**A table of crystals of three elements with their formation energy and maximum atomic spin moment**

We calculated the formation energy and maximum atomic spin moment for 8 crystals of three elements with PBEsol in Quantum ESPRESSO. The results are given in the table. The column for mean atomic mass did not come from the calculations. It was worked out from the formula.

| crystal | structure | mean atomic mass (u) | formation energy (eV/atom) | max. spin moment of an atom (μB) |
|---|---|---|---|---|
| Fe3Ni2Pt | Pmma | 80.0 | -0.111 | 2.8 |
| Fe3Co4Ni5 | Pmm2 | 58.1 | -0.050 | 2.7 |
| FeSiGe | Ima2 | 52.2 | -0.246 | 1.1 |
| CrFeN2 | P-4m2 | 34.0 | -0.430 | 0.8 |
| TiAl3N4 | Pm | 23.1 | -1.381 | 0.5 |
| Fe3NiB2 | Fmm2 | 41.3 | -0.336 | 2.0 |
| YAl8Fe4 | I4/mmm | 40.6 | -0.438 | 1.5 |
| Fe3NiC | Pm-3m | 47.6 | 0.075 | 1.7 |

On the whole, the mean atomic mass was higher where the maximum atomic spin moment was larger. Comparing Fe3NiB2 with FeSiGe gave a counterexample. The maximum atomic spin moment of Fe3NiB2, 2.0 μB, was larger than that of FeSiGe, 1.1 μB, whereas its mean atomic mass, 41.3 u, was lower than the 52.2 u found for FeSiGe. The largest maximum atomic spin moment in the table belonged to Fe3Ni2Pt, at 2.8 μB, while TiAl3N4 had the smallest maximum atomic spin moment, at 0.5 μB.